# Distance to the site's neighbours and maximum gap near the Fermi level for a set of point defects in crystals that contain silicon

This table contains 15 point defects in crystals that contain silicon and their distance to the site's neighbours and maximum gap near the Fermi level, each calculated with r2SCAN in VASP 6.6.1.

```
crystal    crystal structure                      defect  mean distance to neighbours (Å)  max. gap near the Fermi level (eV)
Si4SnC5                 P3m1  Ga-doped, cell of 40 atoms                           2.0170                                1.56
HfSi4C5                  I-4   N-doped, cell of 40 atoms                           1.9357                                2.00
Si7Sn                  I-42m  As-doped, cell of 32 atoms                           2.4633                                0.34
Mg2SiGeN4                 Pc   C-doped, cell of 32 atoms                           1.9980                                2.23
SiSn                     R3m                    6.67% Sb                           2.6426                                0.28
Si5SnN8                   Pm                     4.17% O                           1.6842                                1.75
Si11Sn                 P-4m2  Sb-doped, cell of 48 atoms                           2.5780                                0.53
Si3N4                  I-43d  Al-doped, cell of 28 atoms                           1.8550                                4.57
Si5Ge3                 P-43m                       5% In                           2.5343                                0.60
Si7SnC8                   Cm  In-doped, cell of 32 atoms                           2.1455                                2.13
SiGe                    Pmma  In-doped, cell of 32 atoms                           2.5532                                0.37
Si4GeSnC4                I-4  Ga-doped, cell of 40 atoms                           2.2862                                0.90
SiGeN2O                   Cc                    16.7% Ga                           1.8706                                4.02
Si5Ge6Sn                  Pm   B-doped, cell of 24 atoms                           2.1637                                0.26
SiGe2Sn                I-42d  Sb-doped, cell of 32 atoms                           2.7200                                0.45
```

The distance to the site's neighbours ranges from 1.6842 Å for Si5SnN8 with 4.17% O to 2.7200 Å for Sb-doped SiGe2Sn. Across the table, the distance to the site's neighbours generally falls as the maximum gap near the Fermi level rises. The tendency does not hold for Sb-doped Si11Sn and B-doped Si5Ge6Sn. The maximum gap near the Fermi level of Sb-doped Si11Sn is larger, 0.53 eV against 0.26 eV, but its distance to the site's neighbours, 2.5780 Å, is larger than that of B-doped Si5Ge6Sn, 2.1637 Å. Likewise, C-doped Mg2SiGeN4 has a larger maximum gap near the Fermi level than Si5SnN8 with 4.17% O (2.23 eV and 1.75 eV, respectively), while the distance to the site's neighbours of C-doped Mg2SiGeN4 (1.9980 Å) is larger than that of Si5SnN8 with 4.17% O (1.6842 Å). The mean distance to the site's neighbours is 1.8519 Å among the 4 crystals that contain nitrogen and 2.3672 Å among the others.